Computed values for crystals that contain carbon: formation energy, density and mean nearest-neighbour distance

Here we have 12 crystals that contain carbon. For each one the table gives the formation energy, density and mean nearest-neighbour distance. These are calculated values, from PBEsol runs in VASP 6.6.1.

```
crystal	structure	formation energy (eV/atom)	density (g/cm³)	mean nearest-neighbour distance (Å)
Na4SrCS	P-6m2	0.11	2.3	2.705
TaMnC	I-4m2	-0.11	11.5	2.003
VBC	P-6m2	-0.20	5.4	1.843
Y3H5C	P-62m	-0.26	4.3	2.231
Nb3W3C5	Cm	-0.32	11.7	2.113
Lu6ZnPbC2	P4/mmm	-0.52	10.8	2.534
Cr2Mo2CN3	P-3m1	-0.55	8.1	2.071
TiTa2Nb5C4	P3m1	-0.59	9.4	2.170
HfMo2CN2	P-3m1	-0.74	10.9	2.184
TiTa2C3	Cmcm	-0.80	11.6	2.183
Hf2Ta3C5	I4/mmm	-0.82	14.0	2.223
HfCrCN	Cm	-0.86	10.5	2.127
```

In this table, knowing the density of a crystal tells you little about its mean nearest-neighbour distance. The two are not clearly linked. Start with the extremes. Na4SrCS has the largest mean nearest-neighbour distance in the table, at 2.705 Å. VBC has the smallest, at 1.843 Å.